In this section I turn to 14 crystals that contain zinc. Their formation energy, minimum direct gap and effective electron mass, as listed below, come from calculations with PBEsol that I carried out in VASP 6.6.1. The column of mean atomic masses stands apart from the others: its values follow from the composition alone.

| crystal | structure | mean atomic mass (u) | formation energy (eV/atom) | minimum direct gap (eV) | electron mass (mₑ) |
|---|---|---|---|---|---|
| Zn5HgTe6 | P3m1 | 108 | −0.345 | 0.5 | 0.055 |
| Zn4CdTeSe4 | Imm2 | 82 | −0.574 | 0.7 | 0.076 |
| ZnBe2Cd3Se6 | P1 | 75 | −0.620 | 1.3 | 0.120 |
| Zn3SeS2 | P31m | 57 | −0.755 | 1.7 | 0.148 |
| Zn2GePb2O8 | C2/m | 57 | −1.181 | 0.5 | 0.172 |
| ZnAu2SiSe2S2 | C2 | 89 | −0.276 | 0.8 | 0.180 |
| MgZn4O5 | I-4 | 37 | −1.728 | 1.1 | 0.187 |
| ZrZnO3 | I4/mcm | 41 | −2.274 | 0.6 | 0.237 |
| Mg3Zn2Se5 | C2/m | 60 | −0.905 | 0.5 | 0.257 |
| Mg2ZnCdS4 | R-3m | 44 | −0.991 | 1.5 | 0.278 |
| ScZnAlO4 | Imma | 29 | −2.822 | 3.3 | 0.355 |
| Li4ZnP2 | R-3m | 22 | −0.549 | 1.8 | 0.560 |
| Zn2CdGeO4 | Pm | 47 | −1.246 | 1.7 | 0.835 |
| TiZnGaIr | F-43m | 94 | −0.526 | 0.6 | 1.642 |

The highest formation energy in the table belongs to ZnAu2SiSe2S2 and the lowest to ScZnAlO4. By and large, mean atomic mass and formation energy move in the same direction in this table. I note an exception in Zn2GePb2O8 and Li4ZnP2. Although Zn2GePb2O8 has a higher mean atomic mass (57 u) than Li4ZnP2 (22 u), its formation energy of −1.181 eV/atom is lower than the −0.549 eV/atom found for Li4ZnP2. I have separated the 5 crystals that contain oxygen from the rest. Their mean formation energy is −1.850 eV/atom, against −0.616 eV/atom for the others. Calculations of this kind do not show whether all of these crystals can be made, and some of them exist only on paper.